Below are minimum direct gap, effective electron mass, mean nearest-neighbour distance and effective hole mass of 6 sheets that contain tellurium. All values were calculated in GPAW with PBE+D3(BJ).

```
crystal,form,minimum direct gap (eV),electron mass (mₑ),mean nearest-neighbour distance (Å),hole mass (mₑ)
GaTeCl,single layer,2.463,0.311,2.3619,0.339
WTeS,3 layers,1.529,0.696,2.5217,0.469
Mo2TeSe2S,single layer,1.386,0.630,2.4934,0.702
GaIn3Te4,3 layers,0.694,0.134,2.7317,0.859
BiTeI,4 layers,0.557,0.522,3.1147,1.014
GaTlTeSe,single layer,1.351,0.139,2.6703,3.213
```

The largest minimum direct gap belongs to GaTeCl, at 2.463 eV. The smallest minimum direct gap belongs to BiTeI, at 0.557 eV. A larger minimum direct gap tends to go with a smaller mean nearest-neighbour distance, with some exceptions. Compared with Mo2TeSe2S, WTeS has the larger minimum direct gap (1.529 eV against 1.386 eV), yet its mean nearest-neighbour distance of 2.5217 Å is larger than the 2.4934 Å of Mo2TeSe2S.